# Density, transverse speed of sound and longitudinal speed of sound of crystals of space group Amm2

The table below lists the density, transverse speed of sound and longitudinal speed of sound of 16 crystals of space group Amm2, all calculated with PBEsol in VASP 6.6.1.

```
crystal     density (g/cm³)  transverse speed of sound (km/s)  longitudinal speed of sound (km/s)
SrCa3Zn2N4            3.969                             3.314                                 6.0
IrWO5                 8.290                             3.301                                 6.5
Mg2Cd2SeS3            3.808                             2.110                                 4.6
Al3GaSbAs3            4.223                             2.903                                 5.1
Al3InAs3P             3.992                             3.045                                 5.5
BaZr2PbO6             7.085                             3.174                                 5.8
Cd4Te3Se              5.790                             1.575                                 3.3
Al4SbAs3              3.856                             3.054                                 5.4
MgZn2CdO4             5.111                             2.299                                 5.4
Ga2In2Sb3P            5.447                             2.142                                 3.9
Zn4TeSe3              5.467                             2.234                                 4.2
AlIn3As3P             4.991                             2.483                                 4.6
BaSrZr2O6             5.792                             3.829                                 6.7
Zn4Te3Se              5.659                             2.089                                 3.9
HfTi3N2               7.570                             3.952                                 7.0
ZrTi3N2               5.609                             4.571                                 8.1
```

Crystals with a higher transverse speed of sound tend to have a higher longitudinal speed of sound as well. Not every pair follows the trend. Compare Al3GaSbAs3 and MgZn2CdO4: the transverse speed of sound is 2.903 km/s for Al3GaSbAs3 and 2.299 km/s for MgZn2CdO4, while the longitudinal speed of sound is 5.1 km/s and 5.4 km/s, so here the longitudinal speed of sound is lower for the crystal whose transverse speed of sound is higher. For the 3 crystals in the table that contain nitrogen, the longitudinal speed of sound averages 7.0 km/s. The other crystals have a mean longitudinal speed of sound of 5.0 km/s.